Here are 13 films that contain platinum. We calculated their surface energy and mean nearest-neighbour distance with PET-OMat-S, using UPET.

| crystal | crystal structure | film | surface energy (J/m²) | mean nearest-neighbour distance (Å) |
|---|---|---|---|---|
| VPt2(001) | Immm | 8.4 Å | 2.0 | 2.6872 |
| ZrTiPt2Si2(100) | Pmn2_1 | 3.9 Å | 2.0 | 2.5554 |
| Rb2PtC2(11-20) | P-3m1 | 8.2 Å | 0.3 | 2.1229 |
| Pt2Si(100) | I4/mmm | 9.9 Å | 1.5 | 2.4604 |
| ZrPtSi2(110) | Pmn2_1 | 10.0 Å | 1.1 | 2.5130 |
| PtGe2(010) | Pnnm | 6.3 Å | 0.9 | 2.5249 |
| SrPtAs(11-20) | P6_3/mmc | 6.4 Å | 0.8 | 2.6838 |
| Co2PtSi6(10-10) | P-3m1 | 9.9 Å | 1.5 | 2.3082 |
| PtTeS(11-20) | P3m1 | 5.8 Å | 0.7 | 2.4506 |
| Pd5PtSi3(010) | Amm2 | 16.8 Å | 1.4 | 2.4445 |
| TiPtSi2(010) | Pmn2_1 | 16.4 Å | 1.5 | 2.5219 |
| Al4CdPt(11-20) | R-3m | 6.4 Å | 1.0 | 2.5745 |
| Pt2SiGe(010) | P2_1/m | 7.3 Å | 1.2 | 2.4137 |

The mean nearest-neighbour distance runs from 2.1229 Å for Rb2PtC2(11-20) up to 2.6872 Å for VPt2(001). Compare the mean nearest-neighbour distance with the surface energy. There's no clear pattern in this table.